Crystals of space group Cmmm that contain oxygen: lattice parameter a and Young's modulus

With MACE 0.3.16, the lattice parameter a and Young's modulus were computed at the MACE-MPA-0+D3(BJ) level for 9 crystals of space group Cmmm that contain oxygen, which are collected in the following table. The mean atomic mass listed in the table follows from the formula of each crystal rather than from the computed results.

```
crystal     a (Å)  mean atomic mass (u)  Young's modulus (GPa)
Sc3TaO7      6.96                  38.9                    236
HfGeO4       6.50                  52.5                    269
Ba2CaTi3O9   5.61                  40.2                    254
TaPO4        6.43                  46.0                    218
ScTaN2O      5.44                  54.0                     81
ZrTeO4       7.02                  47.1                    154
Ba2I2O       6.25                 108.9                     24
Al2TeO6      6.22                  30.8                    287
SrCaZr2O6    8.08                  40.6                    223
```

Of all entries, Al2TeO6 has the highest Young's modulus, at 287 GPa, and Ba2I2O the lowest, at 24 GPa. Crystals with a higher Young's modulus tend to have a lower mean atomic mass. An exception to this tendency is HfGeO4: its Young's modulus is higher than that of SrCaZr2O6 (269 GPa against 223 GPa), yet its mean atomic mass is higher (52.5 u against 40.6 u).